The outward shift of the neighbours, density of states near the Fermi level and defect formation energy of palladium vacancies

In this table you will find 13 palladium vacancies. I computed their outward shift of the neighbours, density of states near the Fermi level and defect formation energy with r2SCAN, running the unnamed code.

| crystal | crystal structure | defect | mean outward shift of neighbours (Å) | DOS within 0.4 eV of the Fermi level (states/eV per atom) | defect formation energy (eV) |
|---|---|---|---|---|---|
| PdPt2 | I4/mmm | Pd vacancy, cell of 26 atoms | -0.1 | 1.4 | 1.08 |
| PdPt | P4/mmm | Pd vacancy, cell of 31 atoms | -0.1 | 1.4 | 0.87 |
| Pd4Mo | R-3m | Pd vacancy (next to 12 Pd), cell of 34 atoms | 0.0 | 1.1 | 1.39 |
| FeNi4Pd2Pt | P4mm | Pd vacancy, cell of 31 atoms | -0.1 | 0.9 | 1.34 |
| La3Pd4 | R-3 | Pd vacancy (site 1 of 3), cell of 27 atoms | 0.0 | 0.6 | 1.44 |
| TiPd5Si | P4/mmm | Pd vacancy (11-fold site), cell of 27 atoms | 0.0 | 0.5 | 2.17 |
| LaPd2Ge2 | I4/mmm | Pd vacancy, cell of 24 atoms | 0.0 | 0.5 | 1.45 |
| MnPd2 | Pnma | Pd vacancy (site 1 of 2), cell of 23 atoms | 0.0 | 0.3 | 0.97 |
| LaScPd6 | P4/mmm | Pd vacancy (next to 8 Pd and 4 Sc), cell of 31 atoms | 0.0 | 0.3 | 1.88 |
| Cu4Pd | I4/m | Pd vacancy, cell of 29 atoms | -0.1 | 0.3 | 1.55 |
| PdPtSiGe | Pmc2_1 | Pd vacancy, cell of 31 atoms | -0.1 | 0.3 | 1.67 |
| Pd2PtIrSi4 | Pm | Pd vacancy (next to 2 Pd, 2 Pt and 6 Si), cell of 31 atoms | -0.1 | 0.2 | 2.12 |
| Pd2Si | Pnma | Pd vacancy (4-fold site), cell of 23 atoms | -0.1 | 0.2 | 1.70 |

As a rough rule, the higher the density of states near the Fermi level, the lower the defect formation energy, with some exceptions. I would point to the Pd vacancy in La3Pd4 and the Pd vacancy in MnPd2 as a case that goes against this. Although the Pd vacancy in La3Pd4 has the higher density of states near the Fermi level (0.6 states/eV per atom, compared with 0.3 states/eV per atom), its defect formation energy (1.44 eV) is higher than that of the Pd vacancy in MnPd2 (0.97 eV). Of the crystals in the table, 4 contain silicon. Their mean defect formation energy is 1.92 eV, against 1.33 eV for the remaining ones.